We calculated minimum optical phonon frequency and birefringence for 17 crystals of two elements with r2SCAN+D4, using the unnamed plane-wave code, and put the results in the table below.

```
crystal              min. optical phonon at Γ (cm⁻¹)  birefringence, extraordinary less ordinary index
AlN (P6_3/mmc)                                 275.5                                             0.092
AcI3 (P6_3/m)                                   52.2                                             0.079
AcBr3 (P6_3/m)                                  58.8                                             0.069
SiC (wurtzite)                                 270.6                                             0.066
AcCl3 (P6_3/m)                                  66.0                                             0.062
BN (wurtzite)                                  487.9                                             0.038
GaN (wurtzite)                                 142.5                                             0.034
MgO (wurtzite)                                 198.9                                             0.026
ZnS (wurtzite)                                  71.0                                             0.024
MgSe (R3m)                                      37.1                                             0.009
MgSe (P6_3mc)                                   20.3                                             0.004
CdF2 (fluorite)                                228.2                                             0.000
CaF2 (fluorite)                                265.6                                             0.000
SiO2 (Pa-3)                                    347.0                                             0.000
Li2O (antifluorite)                            466.0                                             0.000
ZnO2 (Pa-3)                                    132.1                                             0.000
La2O3 (P-3m1)                                  103.6                                            −0.026
```

If you try to line up minimum optical phonon frequency against birefringence here, no pattern really shows up. In the series AcCl3 0.062, AcBr3 0.069, AcI3 0.079, one element moves down its group, and birefringence increases every time.